Crystals that contain carbon: minimum direct gap, density and mean nearest-neighbour distance

Each row gives the minimum direct gap, density and mean nearest-neighbour distance of one of 12 crystals that contain carbon, as calculated with PBEsol+D3(BJ) in VASP 6.6.1.

| crystal | structure | minimum direct gap (eV) | density (g/cm³) | mean nearest-neighbour distance (Å) |
|---|---|---|---|---|
| CO2 | I-4m2 | 8.00 | 3.052 | 1.3923 |
| CO2 | Pnma | 6.58 | 1.712 | 1.1732 |
| CO2 | R32 | 6.21 | 2.665 | 1.3865 |
| SiGe2C3 | P3m1 | 3.15 | 5.109 | 1.9216 |
| GeC | P3m1 | 3.15 | 5.895 | 1.9771 |
| SiC | P6_3mc | 3.02 | 3.272 | 1.8753 |
| KCdCO3F | P-6m2 | 1.99 | 4.009 | 1.7533 |
| KCdCClO3 | P-6m2 | 1.56 | 3.712 | 1.8700 |
| KCdHCO3 | P-6m2 | 1.40 | 3.908 | 1.6465 |
| SnC | wurtzite | 1.03 | 6.890 | 2.1688 |
| SnC | zinc blende | 0.83 | 6.869 | 2.1731 |
| Si2PbC3 | Imm2 | 0.65 | 6.740 | 1.9268 |

Where the density is higher, the minimum direct gap is mostly smaller. GeC goes against this: its density is higher than that of KCdCClO3 (5.895 g/cm³ against 3.712 g/cm³), yet its minimum direct gap is larger (3.15 eV against 1.56 eV). The largest minimum direct gap in the table belongs to CO2 (I-4m2) (8.00 eV), the smallest to Si2PbC3 (0.65 eV).